Results for crystals with the wurtzite structure, Young's modulus, Debye temperature and lattice parameter c

The table lists 11 crystals with the wurtzite structure. For each, the Young's modulus, Debye temperature and lattice parameter c come from MACE-MPA-0 calculations run in MACE 0.3.16.

| crystal | Young's modulus (GPa) | elastic Debye temperature (K) | c (Å) |
|---|---|---|---|
| GaAs | 82.1 | 290 | 6.6611 |
| CdO | 51.5 | 224 | 5.7968 |
| AlP | 111.7 | 521 | 6.3831 |
| CuCl | 25.8 | 187 | 6.3801 |
| GeC | 271.4 | 626 | 5.3893 |
| AlN | 267.8 | 871 | 5.0263 |
| ZnO | 109.2 | 393 | 5.3188 |
| InN | 135.4 | 369 | 5.7879 |
| AlSb | 62.9 | 260 | 7.1665 |
| MgTe | 32.6 | 187 | 7.5126 |
| SiSn | 70.7 | 271 | 6.9606 |

In most cases, the crystal with the higher Debye temperature also has the higher Young's modulus. Compare AlP with InN: Debye temperature 521 K against 369 K, Young's modulus 111.7 GPa against 135.4 GPa. The Debye temperature of AlP is higher, and still its Young's modulus is lower. The Young's modulus ranges from 25.8 GPa for CuCl to 271.4 GPa for GeC.